Listed: mean nearest-neighbour distance and formation energy of 7 crystals that contain niobium. All values were calculated with PET-OMat-S in UPET 0.3.1.

| crystal | structure | mean nearest-neighbour distance (Å) | formation energy (eV/atom) |
|---|---|---|---|
| NbRu2Mo | P4mm | 2.605 | 0.0549 |
| TaNbWC3 | P-62m | 2.132 | -0.0547 |
| Ta3Nb3P2C4 | R32 | 2.212 | -0.2231 |
| TiTaNb2Ru4 | Amm2 | 2.679 | -0.3478 |
| RbNaNbSe2 | P3m1 | 2.865 | -0.6102 |
| ZrHf2Nb2N5 | R3m | 2.234 | -1.4862 |
| Ti2NbN3 | P-3m1 | 2.141 | -1.4993 |

The formation energy ranges from -1.4993 eV/atom for Ti2NbN3 to 0.0549 eV/atom for NbRu2Mo. No tendency linking the formation energy to the mean nearest-neighbour distance can be made out from these values. Ta3Nb3P2C4 and ZrHf2Nb2N5 have nearly the same mean nearest-neighbour distance (2.212 Å and 2.234 Å) but clearly different formation energies (-0.2231 eV/atom and -1.4862 eV/atom).